## Calculated band gaps of crystals that contain germanium

For 12 crystals that contain germanium, the band gaps below were computed with HSE06 using VASP. Structures: relaxed with LDA before these calculations. No calculation is needed for the mean atomic mass: the formula gives it.

| crystal | band gap (eV) | mean atomic mass (u) |
|---|---|---|
| Ge2Sb2Se5 (Cm) | 0.15 | 87.07 |
| Ba6GeSnO2 (P4/mmm) | 0.00 | 104.73 |
| Sc2GeTe2Se2 (Imm2) | 0.87 | 82.24 |
| Ge2N2O (Cmc2_1) | 4.66 | 37.85 |
| GeTe (rock salt) | 0.26 | 100.11 |
| Li8GeO6 (P6_3cm) | 5.71 | 14.94 |
| Mg2TiGeO6 (R3) | 5.09 | 26.51 |
| GeSn5N8 (Pm) | 1.70 | 55.59 |
| In2Ge2O7 (C2/m) | 4.08 | 44.26 |
| Ge4Te2SeS (C2/m) | 0.28 | 82.09 |
| Sc2TiGeO6 (R3) | 2.69 | 30.64 |
| W2MoSi3Ge3 (C2) | 0.24 | 85.09 |

The largest band gap belongs to Li8GeO6 (5.71 eV), the smallest to Ba6GeSnO2 (0.00 eV). Crystals with a higher mean atomic mass mostly have a smaller band gap. Sc2GeTe2Se2 goes against this: its mean atomic mass is higher than that of Ge4Te2SeS (82.24 u against 82.09 u), yet its band gap is larger (0.87 eV against 0.28 eV). The 6 crystals that contain oxygen have a mean band gap of 3.71 eV, the others one of 0.58 eV.